Band gap and density of crystals that contain oxygen

This table covers 9 crystals that contain oxygen. For each crystal it gives the band gap and density. The values come from calculations with PBE in SIESTA.

| crystal | structure | band gap (eV) | density (g/cm³) |
|---|---|---|---|
| Sr3ZrTi2O9 | P4/mmm | 1.749 | 5.0 |
| Mg3P2O8 | R-3m | 4.332 | 3.3 |
| LuScAl2O6 | R3 | 4.775 | 6.0 |
| Zr3O | R-3c | 0.000 | 6.6 |
| Mg2HfSnO6 | P4/mmm | 0.652 | 5.4 |
| Ru2Pb2O5 | P4/mmm | 0.000 | 9.2 |
| Sr2ZrO4 | I4/mmm | 3.111 | 5.0 |
| In3Au5O4 | C2/m | 0.000 | 9.5 |
| GeO2 | C222_1 | 3.013 | 3.5 |

No crystal in the table has a density above that of In3Au5O4, which is 9.5 g/cm³. No crystal has one below that of Mg3P2O8, which is 3.3 g/cm³. Crystals with a higher density mostly have a smaller band gap. The tendency does not hold for LuScAl2O6 and GeO2. The density of LuScAl2O6 is 6.0 g/cm³, that of GeO2 is 3.5 g/cm³. The band gap of LuScAl2O6 is 4.775 eV, that of GeO2 is 3.013 eV, so it is larger for LuScAl2O6. Whether all of these crystals can be made is not answered by such calculations. Some of them have only been studied on paper.